For each of 11 crystals that contain cobalt, the table gives the maximum atomic spin moment, formation energy and volume per atom as calculated with PBE+U in VASP 6.6.1.

```
crystal	max. spin moment of an atom (μB)	formation energy (eV/atom)	volume per atom (Å³)
Cs4MnCo3F12 (C2/m)	4.7	-2.74	17.3
Gd3Al2Co6 (Im-3m)	7.0	-0.29	16.3
SrCo2Ge2O8 (P1)	3.0	-1.99	15.7
K2Co2O3 (P2_1/c)	2.6	-1.38	15.3
Ba3VCoO7 (Aea2)	2.9	-2.60	14.6
Na6CoSi2O8 (P-1)	2.7	-2.34	13.6
GdCoNi8Si2 (I4_1/amd)	6.9	-0.44	12.3
BaCo3Ir4O12 (Im-3)	2.5	-1.36	11.2
Li2Ti3CoO8 (R-3m)	2.7	-2.96	10.8
CaCo2O4 (Pnma)	0.0	-1.91	9.6
CoSiO3 (R-3)	2.7	-2.38	9.2
```

Sorting by volume per atom does not bring the formation energy into any clear order.